### Summary of degree of spin polarisation near the Fermi level and Fermi velocity for crystals of space group R-3m

This memo collects calculated degree of spin polarisation near the Fermi level and Fermi velocity for 15 crystals of space group R-3m. The calculations were run with PBE in SIESTA. Before these calculations, the structures were relaxed with PBEsol. The mean atomic mass column follows from the chemical formula and does not depend on the calculations.

```
crystal  degree of spin polarisation (%)  mean Fermi velocity (×10⁵ m/s)  mean atomic mass (u)
CdCoO2                             98.49                             1.0                 50.84
MnNi2Pt                            15.24                             2.6                 91.85
FeNi3                              69.64                             2.8                 57.98
NiPd                               79.08                             2.9                 82.56
FeCo                               57.91                             2.9                 57.39
MnCo3                              43.27                             2.9                 57.93
Ni2PdPt                            74.58                             3.0                104.72
CoNi2Pt                            71.84                             3.1                 92.85
TaVS2                               2.28                             3.3                 74.00
CoAg                               72.97                             3.4                 83.40
CoGe                               22.46                             3.5                 65.78
CoCu                               63.92                             3.6                 61.24
FeCu                               50.98                             3.9                 59.70
CoPt                               65.29                             4.0                127.01
CoCu2Ag                            54.99                             4.3                 73.47
```

At the upper end of the degree of spin polarisation near the Fermi level values is CdCoO2, with 98.49 %. At the lower end is TaVS2, with 2.28 %. The degree of spin polarisation near the Fermi level does not follow the Fermi velocity in any clear way across this set.